# A table of maximum zone-centre phonon frequency without LO shift, lattice parameter c and elastic constant C13 for crystals of space group R-3m that contain hydrogen

Using UPET with PET-MAD-S 1.6, the maximum zone-centre phonon frequency without LO shift, lattice parameter c and elastic constant C13 were calculated for 7 crystals of space group R-3m that contain hydrogen. The table below shows what came out. We should keep in mind that the mean atomic mass is not a calculated result. It is simply read off from the formula.

```
crystal,"max. phonon at Γ, no LO shift (cm⁻¹)",mean atomic mass (u),c (Å),C13 (GPa)
Cs2HF,623.6,71.46,21.44,12
LiAgH2,940.4,29.21,14.45,32
ScZrH4,1336.0,23.37,16.58,34
ScTiH4,1367.0,16.14,15.78,59
ScHfH4,1395.2,37.91,16.37,45
AgHF2,1438.7,36.72,14.52,53
Ag4AsH,1573.7,84.57,14.73,69
```

In this table, a higher elastic constant C13 mostly comes with a higher maximum zone-centre phonon frequency without LO shift. We should read this as a tendency, since not every pair of crystals follows it. ScTiH4 does not follow this pattern. Its elastic constant C13 of 59 GPa is higher than the 45 GPa of ScHfH4, yet its maximum zone-centre phonon frequency without LO shift, 1367.0 cm⁻¹, is lower than that of ScHfH4 (1395.2 cm⁻¹). We might expect a steady trend when one element moves down its group. In ScTiH4 59 GPa, ScZrH4 34 GPa, ScHfH4 45 GPa, however, the elastic constant C13 goes up at some steps and down at others.